I ran 15 crystals that contain oxygen through MACE at the MACE-MPA-0 level. The table gives their formation energy and mean nearest-neighbour distance.

| crystal | formation energy (eV/atom) | mean nearest-neighbour distance (Å) |
|---|---|---|
| CsInO2 (P6_3/mmc) | -1.5320 | 2.4750 |
| Ru2GeO (P-6m2) | -0.1183 | 2.3771 |
| Sc3InSe2O4 (Amm2) | -2.4934 | 2.2823 |
| Ba2ScRuO6 (Fm-3m) | -2.5943 | 2.1893 |
| YInO3 (R3c) | -2.6812 | 2.1818 |
| EuTiO3 (cubic perovskite) | -3.2905 | 2.1340 |
| ZrHf3O8 (P-4m2) | -3.6362 | 2.0680 |
| RbOs2O6 (Fd-3m) | -1.3685 | 2.0679 |
| HfSn3O8 (P-4m2) | -2.1606 | 2.0495 |
| ZrHf2NbO8 (Amm2) | -3.3418 | 2.0483 |
| LaAlO3 (I4/mcm) | -3.4650 | 2.0442 |
| IrO2 (I4_1/amd) | -0.6882 | 2.0282 |
| TiSnO4 (Pmn2_1) | -2.4775 | 2.0003 |
| Si3SnO8 (P1) | -2.5581 | 1.6584 |
| Li2MgC2O6 (R-3) | -2.1100 | 1.4960 |

I looked for a relation between formation energy and mean nearest-neighbour distance. In this table there isn't a clear one. I split the table. The 3 crystals that contain hafnium average -3.0462 eV/atom in formation energy. The remaining ones average -2.1147 eV/atom.